For 12 crystals of space group R3m that contain phosphorus I computed the estimated Vickers hardness, elastic constant C44 and Debye temperature with PBEsol. The calculations were carried out in the unnamed plane-wave code, and the table summarizes the results.

```
crystal      estimated Vickers hardness (GPa)  C44 (GPa)  elastic Debye temperature (K)
In5Sb3P2                                 3.39         20                          216.3
In4SbP3                                  3.65         23                          240.8
GaIn3Sb2P2                               4.06         23                          246.0
In5SbAsP3                                3.98         24                          248.1
Ga2In3As3P2                              4.98         30                          287.8
Ga5Sb3P2                                 5.50         32                          300.6
Ga5SbAsP3                                6.24         38                          346.3
Al2In3P5                                 5.51         32                          353.7
Al7As6P                                  6.10         36                          397.1
Ga5AsP4                                  7.70         45                          409.3
GaBP2                                   12.14         73                          606.5
B7Sb2As2P3                              18.12        107                          680.7
```

- As a rule, though not without exception, a crystal with a higher estimated Vickers hardness also has a higher elastic constant C44 here.
- An exception is GaIn3Sb2P2: its estimated Vickers hardness of 4.06 GPa is higher than that of In5SbAsP3 (3.98 GPa), but its elastic constant C44 is lower, 23 GPa compared with 24 GPa.
- In this set, the estimated Vickers hardness is highest for B7Sb2As2P3 and lowest for In5Sb3P2, at 18.12 GPa and 3.39 GPa respectively.
- I find a mean estimated Vickers hardness of 4.26 GPa for the 6 crystals that contain indium, and of 9.30 GPa for the rest.

I note that such calculations cannot tell whether each of these crystals can actually be made, and some exist only as hypothetical structures.